## Computed ionisation energy and minimum direct gap of selected films with (11-20) faces

Using VASP 6.6.1 with r2SCAN, the ionisation energy and minimum direct gap of 9 films with (11-20) faces were calculated, and they are listed in the following table. Before these calculations, the structures were relaxed with a different method, PBE.

\begin{tabular}{lrrrr}
\hline
crystal & crystal structure & film & ionisation energy (eV) & minimum direct gap (eV) \\
\hline
Zn4CdSe5(11-20) & R3m & 8.2 Å & 6.0 & 2.13 \\
LiMgH3(11-20) & R3c & 7.4 Å & 5.6 & 3.84 \\
La2Se2S(11-20) & P-6m2 & 4.6 Å & 4.8 & 1.47 \\
KCaCO3F(11-20) & P-6m2 & 5.2 Å & 5.9 & 4.62 \\
AlBSbAs(11-20) & R3m & 5.8 Å & 4.3 & 0.20 \\
Al2PN(11-20) & P3m1 & 8.7 Å & 5.3 & 1.53 \\
MgZnO2(11-20) & R3m & 8.2 Å & 5.8 & 2.47 \\
AlInP2(11-20) & R3m & 8.1 Å & 5.8 & 2.09 \\
ScTlS2(11-20) & P6\_3/mmc & 3.8 Å & 6.1 & 2.99 \\
\hline
\end{tabular}

Crystals with a larger minimum direct gap mostly have a higher ionisation energy as well. An exception is LiMgH3(11-20), whose minimum direct gap of 3.84 eV is larger than that of Zn4CdSe5(11-20) (2.13 eV), while its ionisation energy, 5.6 eV, is lower than that of Zn4CdSe5(11-20), 6.0 eV.

For the 3 crystals that contain aluminium, the mean ionisation energy comes to 5.1 eV. The remaining crystals have a mean of 5.7 eV. The ionisation energy of ScTlS2(11-20), 6.1 eV, is the highest value in the table, and that of AlBSbAs(11-20), 4.3 eV, is the lowest.